### Crystals that contain selenium: band gap, effective electron mass and effective hole mass

For 11 crystals that contain selenium, the band gap, effective electron mass and effective hole mass given here were computed with WC, using SIESTA 5.4.2. Mean atomic masses are listed for reference. They follow from the formulas rather than from the calculations.

```
crystal,band gap (eV),electron mass (mₑ),mean atomic mass (u),hole mass (mₑ)
ZnSe (zinc blende),1.3,0.1,72.2,0.23
Zn5Se4S (I-4m2),1.4,0.1,67.5,0.25
HfSe2 (Pca2_1),0.7,0.6,112.1,0.26
ZrHf3Se8 (P1),0.6,0.6,104.9,0.27
MgCd3Se4 (Amm2),1.0,0.1,84.7,0.27
Sr2CaSe3 (P-3m1),2.2,0.4,75.4,0.39
Al3GaSe6 (R3),0.6,0.1,62.4,0.49
MgSe (wurtzite),2.6,0.2,51.6,0.54
Li8Se3S (Pm-3m),3.0,0.4,27.0,0.60
Mg8Se3S5 (P3m1),2.6,0.2,37.0,0.76
NaLaSe2 (R-3m),2.1,0.5,80.0,1.15
```

There is a broad tendency for the mean atomic mass to move opposite to the band gap, so that a larger band gap mostly comes with a lower mean atomic mass. Compare NaLaSe2 with Al3GaSe6. The former has the larger band gap, 2.1 eV against 0.6 eV, but its mean atomic mass is higher, 80.0 u against 62.4 u. Calculated band gaps from WC usually come out smaller than the measured values.